We report the band gap, lattice parameter c, Young's modulus and bulk modulus of 6 crystals of space group R-3m that contain hydrogen. Every value results from a calculation with PBE in GPAW.

| crystal | band gap (eV) | c (Å) | Young's modulus (GPa) | bulk modulus (GPa) |
|---|---|---|---|---|
| CsRbH2 | 2.5 | 21.700 | 18 | 10.2 |
| Cs2HF | 3.2 | 21.771 | 21 | 14.9 |
| K2HCl | 3.7 | 21.041 | 22 | 14.8 |
| RbKH2 | 3.1 | 20.305 | 23 | 12.9 |
| AlGa3H12 | 0.8 | 16.047 | 68 | 32.4 |
| Al3GaH12 | 2.0 | 15.955 | 71 | 33.4 |

A larger band gap mostly goes with a larger lattice parameter c in this set. One exception is K2HCl: its band gap is larger than that of CsRbH2 (3.7 eV against 2.5 eV), yet its lattice parameter c is smaller (21.041 Å against 21.700 Å).

Band gaps calculated with PBE are usually smaller than measured ones.